For 10 crystals of three elements, the Fermi velocity and density of states near the Fermi level given in the table were obtained from LDA calculations performed with FLEUR. The crystal structures used in these calculations had previously been relaxed at the PBEsol level. Unlike the other columns, the mean atomic mass was obtained from the formula rather than from the calculations.

| crystal | structure | mean atomic mass (u) | mean Fermi velocity (×10⁵ m/s) | DOS within 0.2 eV of the Fermi level (states/eV per atom) |
|---|---|---|---|---|
| Li2AgGe | F-43m | 49 | 9.5 | 0.27 |
| TiNbN2 | P4/mmm | 42 | 8.4 | 0.43 |
| TaNbW2 | P4/mmm | 160 | 7.7 | 0.61 |
| Sb2CS | R3m | 72 | 7.6 | 0.29 |
| ZrTiC2 | P4/mmm | 41 | 4.8 | 0.16 |
| Hf2SiGe | Pmmm | 114 | 4.5 | 0.44 |
| Co2SbP | P-6m2 | 68 | 4.5 | 0.66 |
| MnFeNi | P3m1 | 56 | 2.8 | 1.27 |
| MnCo2Ni | P4/mmm | 58 | 2.2 | 1.55 |
| FeNiAu2 | P4/mmm | 127 | 2.0 | 1.46 |

The Fermi velocity tends to decrease as the density of states near the Fermi level increases, so that crystals whose density of states near the Fermi level is higher mostly show a lower Fermi velocity. For TiNbN2 and ZrTiC2 the tendency does not hold. With 0.43 states/eV per atom, the density of states near the Fermi level of TiNbN2 is higher than the 0.16 states/eV per atom of ZrTiC2, yet its Fermi velocity, 8.4 ×10⁵ m/s, is higher than 4.8 ×10⁵ m/s. Among the crystals in the table, MnCo2Ni has the highest density of states near the Fermi level (1.55 states/eV per atom), whereas ZrTiC2 has the lowest (0.16 states/eV per atom). Averaged over the 3 crystals that contain nickel, the density of states near the Fermi level is 1.43 states/eV per atom, compared with 0.41 states/eV per atom for the others.